Table of volume per atom, formation energy and density of states near the Fermi level for crystals that contain copper

This page collects the volume per atom, formation energy and density of states near the Fermi level of 9 crystals that contain copper, as calculated with r2SCAN in the unnamed plane-wave code.

| crystal | volume per atom (Å³) | formation energy (eV/atom) | DOS within 0.2 eV of the Fermi level (states/eV per atom) |
|---|---|---|---|
| Cu2Ag (P4/nmm) | 14.024 | 0.18 | 0.288 |
| Sr2NiCuAs2 (P-6m2) | 21.923 | -0.91 | 0.453 |
| NiCuAg4Sn2 (Pmm2) | 16.964 | 0.10 | 0.327 |
| Ti5Al4Cu (P4/mmm) | 15.639 | -0.38 | 0.769 |
| ThCu2Sn2 (P4/nmm) | 20.784 | -0.37 | 0.253 |
| CuAg2 (I4/mcm) | 15.789 | 0.12 | 0.291 |
| CuGeAs (half-Heusler) | 17.615 | 0.18 | 0.180 |
| Al2CuRu (Cmme) | 13.184 | -0.54 | 0.460 |
| AlCuAu (half-Heusler) | 16.541 | -0.10 | 0.347 |

Broadly speaking, crystals whose formation energy is higher mostly have a lower density of states near the Fermi level. One exception is NiCuAg4Sn2 against ThCu2Sn2: NiCuAg4Sn2 has the higher formation energy (0.10 eV/atom against -0.37 eV/atom), yet its density of states near the Fermi level is higher, at 0.327 states/eV per atom compared with 0.253 states/eV per atom. Ti5Al4Cu has the highest density of states near the Fermi level in the table, at 0.769 states/eV per atom, while CuGeAs has the lowest density of states near the Fermi level, at 0.180 states/eV per atom.